For 6 crystals of three elements, VASP calculations at the PBEsol level give the formation energy and maximum atomic spin moment shown below.

| crystal | formation energy (eV/atom) | max. spin moment of an atom (μB) |
|---|---|---|
| FeCo3Si2 (Cm) | -0.46 | 2.52 |
| EuLuCl6 (P-6) | -2.13 | 6.16 |
| Co2Ni2Cu (R-3m) | 0.05 | 1.57 |
| MnNiP (P-62m) | -0.63 | 2.26 |
| SrMnO3 (C222_1) | -2.39 | 2.65 |
| VFeC (P3m1) | -0.18 | 0.75 |

Of all entries, Co2Ni2Cu has the highest formation energy (0.05 eV/atom) and SrMnO3 the lowest (-2.39 eV/atom). By and large, the crystals with the larger maximum atomic spin moment are those with the lower formation energy. FeCo3Si2 and MnNiP break the pattern. The maximum atomic spin moment of FeCo3Si2 is larger (2.52 μB against 2.26 μB), but its formation energy is higher (-0.46 eV/atom against -0.63 eV/atom).